## Exercise on films that contain nitrogen: minimum direct gap and ionisation energy

The table below lists the minimum direct gap and ionisation energy of 8 films that contain nitrogen, all calculated with AM05 in SIESTA 5.4.2. Each crystal structure was first relaxed with PBE, and the calculations started from these geometries.

```
crystal	crystal structure	film	minimum direct gap (eV)	ionisation energy (eV)
Al2GaInN4(11-20)	P3m1	6.5 Å	1.44	5.4
Sc2AlIn2N5(010)	Imm2	9.1 Å	1.28	3.9
Ba3BiN(10-10)	P6_3/mmc	6.7 Å	0.76	2.4
GaAl3N4(010)	Cm	7.9 Å	2.46	5.6
Y3Sc2InN6(010)	–	7 Å, Y at the surface	0.67	3.0
AlGaIn2N4(010)	Cm	6.7 Å	1.11	5.3
In5AsN4(100)	Imm2	7.3 Å	0.71	4.8
La2YSc2InN6(010)	–	7 Å, La at the surface	0.32	1.6
```

Compare the minimum direct gap with the ionisation energy: where one is larger, the other is usually higher too. A counterexample is found in Sc2AlIn2N5(010) and AlGaIn2N4(010): 1.28 eV against 1.11 eV in minimum direct gap, so Sc2AlIn2N5(010) has the larger minimum direct gap, but 3.9 eV against 5.3 eV in ionisation energy, so its ionisation energy is lower. The minimum direct gap ranges from 0.32 eV for La2YSc2InN6(010) to 2.46 eV for GaAl3N4(010). If we take only the 4 crystals that contain aluminium, we find a mean minimum direct gap of 1.57 eV, compared with 0.61 eV for all others.